We report here the minimum direct gap and volume per atom of 16 crystals of space group Imm2, as calculated at the r2SCAN level in VASP 6.6.1.

\begin{tabular}{lrr}
\hline
crystal & minimum direct gap (eV) & volume per atom (Å³) \\
\hline
AlIn4Sb3P2 & 0.347 & 29.9 \\
Al2Ga3Sb4As & 0.653 & 27.8 \\
Cd5SeS4 & 1.330 & 26.1 \\
Ga2Se3 & 1.171 & 25.3 \\
Zn5Te2Se3 & 1.342 & 24.9 \\
MgCd2S3 & 2.239 & 24.4 \\
AlIn2P3 & 1.817 & 23.8 \\
Al3SbP2 & 0.978 & 23.1 \\
In2BP3 & 0.863 & 20.2 \\
BaSrHf2O6 & 4.472 & 14.0 \\
BaSrTi2O6 & 2.389 & 12.5 \\
Si2N2O & 5.381 & 12.0 \\
YScAlN3 & 1.555 & 11.6 \\
ScGa2InO6 & 3.028 & 11.4 \\
HfSi2SnO8 & 3.728 & 10.1 \\
Si2SnCO8 & 3.198 & 9.9 \\
\hline
\end{tabular}

At 5.381 eV, the minimum direct gap of Si2N2O is the largest in the set. The smallest value, 0.347 eV, belongs to AlIn4Sb3P2. Broadly speaking, the minimum direct gap and the volume per atom move in opposite directions: where the former is larger, the latter is usually smaller. Zn5Te2Se3 and In2BP3 depart from this pattern: with 1.342 eV against 0.863 eV, Zn5Te2Se3 has the larger minimum direct gap, yet its volume per atom of 24.9 Å³ is larger than the 20.2 Å³ found for In2BP3.